Crystals of space group Cmmm that contain carbon: calculated shear modulus, lattice parameter a, longitudinal speed of sound and density of states near the Fermi level

For 9 crystals of space group Cmmm that contain carbon, the shear modulus, lattice parameter a, longitudinal speed of sound and density of states near the Fermi level were calculated with PBEsol using the unnamed code, and the results are collected in the table.

```
crystal  shear modulus (GPa)  a (Å)  longitudinal speed of sound (km/s)  DOS within 0.2 eV of the Fermi level (states/eV per atom)
Ta3VC4                228.05   6.17                               7.076                                                       0.37
W4C3                  210.35   6.04                               6.321                                                       0.38
Mo4C3                 194.78   6.02                               8.116                                                       0.42
V4C3O                 187.21   5.84                               9.564                                                       0.49
Hf4C3O                177.05   6.51                               6.040                                                       0.22
V4C3                  173.82   5.72                               9.156                                                       0.58
Zr4C3O                163.46   6.59                               8.071                                                       0.25
HfTiC                 110.22   7.00                               6.064                                                       0.59
TiSiC                  38.72   6.49                               7.409                                                       0.53
```

Crystals with a higher longitudinal speed of sound mostly had a smaller lattice parameter a. Comparing Zr4C3O with W4C3 went against the tendency: the longitudinal speed of sound of Zr4C3O was higher (8.071 km/s against 6.321 km/s), yet its lattice parameter a was larger (6.59 Å against 6.04 Å).

The highest longitudinal speed of sound in the table was found for V4C3O (9.564 km/s), the lowest longitudinal speed of sound for Hf4C3O (6.040 km/s). The 3 crystals that contain vanadium had a mean longitudinal speed of sound of 8.599 km/s, against 7.003 km/s for the remaining crystals.